### Ionisation energy and minimum direct gap computed for a set of films that contain arsenic

Below are the calculated ionisation energy and minimum direct gap of 12 films that contain arsenic. The calculations used RPBE as implemented in GPAW 26.7.0. Before these calculations, all structures were relaxed with PBE.

```json
[
  {"crystal": "Ga3AsP2(010)", "crystal structure": "Imm2", "film": "5.9 Å", "ionisation energy (eV)": 5.08, "minimum direct gap (eV)": 1.02},
  {"crystal": "Ga2AsN(11-20)", "crystal structure": "P3m1", "film": "3.6 Å", "ionisation energy (eV)": 5.19, "minimum direct gap (eV)": 2.08},
  {"crystal": "RbAsF6(11-20)", "crystal structure": "R-3", "film": "7.8 Å", "ionisation energy (eV)": 9.31, "minimum direct gap (eV)": 5.27},
  {"crystal": "Al5GaAs4P2(010)", "crystal structure": "Cm", "film": "12.0 Å", "ionisation energy (eV)": 5.14, "minimum direct gap (eV)": 1.56},
  {"crystal": "AlIn2AsP2(11-20)", "crystal structure": "P3m1", "film": "8.3 Å", "ionisation energy (eV)": 5.13, "minimum direct gap (eV)": 1.54},
  {"crystal": "Al3AsP2(100)", "crystal structure": "Pmn2_1", "film": "7.9 Å", "ionisation energy (eV)": 5.58, "minimum direct gap (eV)": 1.62},
  {"crystal": "Cd2AsCl(11-20)", "crystal structure": "P3m1", "film": "4.5 Å", "ionisation energy (eV)": 5.30, "minimum direct gap (eV)": 2.17},
  {"crystal": "Ga2AsP(110)", "crystal structure": "Pmc2_1", "film": "10.3 Å", "ionisation energy (eV)": 4.94, "minimum direct gap (eV)": 1.40},
  {"crystal": "AlAs(110)", "crystal structure": "zinc blende", "film": "16.2 Å", "ionisation energy (eV)": 5.12, "minimum direct gap (eV)": 1.69},
  {"crystal": "Al2Ga2AsP3(010)", "crystal structure": "Cm", "film": "3.9 Å", "ionisation energy (eV)": 5.74, "minimum direct gap (eV)": 2.20},
  {"crystal": "Ge15As2N18(0001)", "crystal structure": "–", "film": "8 Å, As at the surface", "ionisation energy (eV)": 5.21, "minimum direct gap (eV)": 0.97},
  {"crystal": "InAs(10-10)", "crystal structure": "wurtzite", "film": "15.1 Å", "ionisation energy (eV)": 4.68, "minimum direct gap (eV)": 0.47}
]
```

As a rule, though not without exceptions, the ionisation energy is higher for crystals whose minimum direct gap is larger. A departure from this pattern is seen for AlAs(110) and Ge15As2N18(0001). Their minimum direct gaps are 1.69 eV and 0.97 eV, so AlAs(110) has the larger minimum direct gap, but the ionisation energies are 5.12 eV and 5.21 eV, so the ionisation energy of AlAs(110) is lower.